## Crystals of space group C2/m that contain oxygen: Young's modulus and longitudinal speed of sound

The following table gives Young's modulus and longitudinal speed of sound for 9 crystals of space group C2/m that contain oxygen. Each value is a calculated one. The method is PET-OMat-S, and the program is UPET 0.3.1.

```json
[
  {"crystal": "V3CrO8", "Young's modulus (GPa)": 266.14, "longitudinal speed of sound (km/s)": 8.78},
  {"crystal": "Li3TiAl2O6", "Young's modulus (GPa)": 184.73, "longitudinal speed of sound (km/s)": 8.17},
  {"crystal": "Hf2TiNbO8", "Young's modulus (GPa)": 239.66, "longitudinal speed of sound (km/s)": 6.83},
  {"crystal": "NaMnO2", "Young's modulus (GPa)": 151.46, "longitudinal speed of sound (km/s)": 6.53},
  {"crystal": "HfNb2WO8", "Young's modulus (GPa)": 202.21, "longitudinal speed of sound (km/s)": 6.46},
  {"crystal": "AlNi2Cu3O6", "Young's modulus (GPa)": 144.40, "longitudinal speed of sound (km/s)": 6.20},
  {"crystal": "Na3InCo2O6", "Young's modulus (GPa)": 164.95, "longitudinal speed of sound (km/s)": 6.17},
  {"crystal": "Sr4MnPdO6", "Young's modulus (GPa)": 132.98, "longitudinal speed of sound (km/s)": 5.51},
  {"crystal": "Na2Cu2WO6", "Young's modulus (GPa)": 97.40, "longitudinal speed of sound (km/s)": 4.70}
]
```

The lowest Young's modulus belongs to Na2Cu2WO6 (97.40 GPa). The highest belongs to V3CrO8 (266.14 GPa). Crystals with a higher longitudinal speed of sound mostly have a higher Young's modulus as well. An exception is Li3TiAl2O6. Its longitudinal speed of sound of 8.17 km/s is higher than the 6.83 km/s of Hf2TiNbO8. Its Young's modulus of 184.73 GPa is lower than the 239.66 GPa of Hf2TiNbO8.